**Crystals of space group I-4m2 and their mean nearest-neighbour distance, band gap, elastic constant C13 and density**

Listed here are 9 crystals of space group I-4m2 with their mean nearest-neighbour distance, band gap, elastic constant C13 and density. The values come from calculations with r2SCAN, run in VASP.

\begin{tabular}{lrrrr}
\hline
crystal & mean nearest-neighbour distance (Å) & band gap (eV) & C13 (GPa) & density (g/cm³) \\
\hline
AlIn4As5 & 2.59 & 0.48 & 47 & 5.25 \\
In3As2P & 2.61 & 0.37 & 48 & 5.28 \\
Ga2InAs3 & 2.50 & 0.47 & 49 & 5.39 \\
Cd3Se2S & 2.61 & 1.15 & 49 & 5.27 \\
In3AsP2 & 2.58 & 0.69 & 51 & 5.00 \\
Ga3As2P & 2.41 & 1.36 & 52 & 4.93 \\
AlIn4P5 & 2.50 & 1.45 & 56 & 4.33 \\
Al3As2P & 2.42 & 1.80 & 60 & 3.29 \\
Al4GaAs3N2 & 2.21 & 1.36 & 79 & 4.16 \\
\hline
\end{tabular}

A higher density goes, on the whole, with a lower elastic constant C13. Compared with AlIn4As5, Ga2InAs3 has a higher density, 5.39 g/cm³ against 5.25 g/cm³. Even so, its elastic constant C13 of 49 GPa is higher than that of AlIn4As5, 47 GPa. A mean elastic constant C13 of 60 GPa holds for the 4 crystals that contain aluminium. For the remaining crystals it is 50 GPa.